**Calculated elastic constant C44, minimum direct gap and shear modulus: crystals of two elements**

The table lists elastic constant C44, minimum direct gap and shear modulus for 12 crystals of two elements. All values were calculated with PBEsol in VASP.

| crystal | structure | C44 (GPa) | minimum direct gap (eV) | shear modulus (GPa) |
|---|---|---|---|---|
| NaC | I4_1/acd | 13 | 3.40 | 15.7 |
| MgTe | zinc blende | 16 | 2.35 | 11.7 |
| HfS2 | Fd-3m | 40 | 0.41 | 31.4 |
| Si2Ge | I-4m2 | 71 | 0.49 | 59.0 |
| MgSe | wurtzite | 14 | 2.52 | 14.5 |
| InBr | CsCl type | 9 | 0.63 | 8.8 |
| CuBr | wurtzite | 11 | 0.47 | 12.8 |
| AlSb | wurtzite | 23 | 0.96 | 28.0 |
| BeH2 | rutile | 69 | 4.29 | 68.0 |
| BP | zinc blende | 188 | 3.37 | 163.6 |
| ZnTe | P6_422 | 32 | 0.45 | 29.0 |
| La2O3 | P-4m2 | 24 | 2.21 | 38.9 |

The elastic constant C44 and the shear modulus tend to rise together in this table. Compare MgTe with NaC. The elastic constant C44 of MgTe is higher: 16 GPa against 13 GPa. The shear modulus of MgTe is lower: 11.7 GPa against 15.7 GPa. At 163.6 GPa, BP has the highest shear modulus in the table. At the other end stands InBr, with 8.8 GPa.